## Density, phonon-limited resistivity at 300 K, product of resistivity and mean free path and lattice parameter a in crystals with the half-Heusler structure

Listed here are 8 crystals with the half-Heusler structure with their density, phonon-limited resistivity at 300 K, product of resistivity and mean free path and lattice parameter a, as calculated with r2SCAN in the unnamed code.

\begin{tabular}{lrrrr}
\hline
crystal & density (g/cm³) & resistivity from phonons at 300 K (μΩ cm) & resistivity × mean free path (×10⁻¹⁶ Ω m²) & a (Å) \\
\hline
MgZnSn & 5.3 & 14.6 & 24.1 & 6.38 \\
InCuSn & 7.7 & 8.0 & 10.3 & 6.35 \\
AlCuAg & 6.5 & 6.3 & 7.1 & 5.87 \\
ZnNiSb & 8.0 & 7.7 & 9.9 & 5.88 \\
CuAgSn & 8.4 & 6.1 & 8.6 & 6.12 \\
InNiSb & 8.2 & 11.7 & 15.0 & 6.22 \\
PtRhSi & 12.2 & 3.4 & 9.4 & 5.62 \\
InNiSn & 8.3 & 6.2 & 10.8 & 6.17 \\
\hline
\end{tabular}

I find the highest phonon-limited resistivity at 300 K for MgZnSn and the lowest for PtRhSi, at 14.6 μΩ cm and 3.4 μΩ cm respectively. Where one crystal has a higher density than another, its phonon-limited resistivity at 300 K is usually lower. The tendency does not hold for InNiSb and AlCuAg: with 8.2 g/cm³ the density of InNiSb is higher than the 6.5 g/cm³ of AlCuAg, while the phonon-limited resistivity at 300 K of InNiSb, 11.7 μΩ cm, is higher than that of AlCuAg, 6.3 μΩ cm.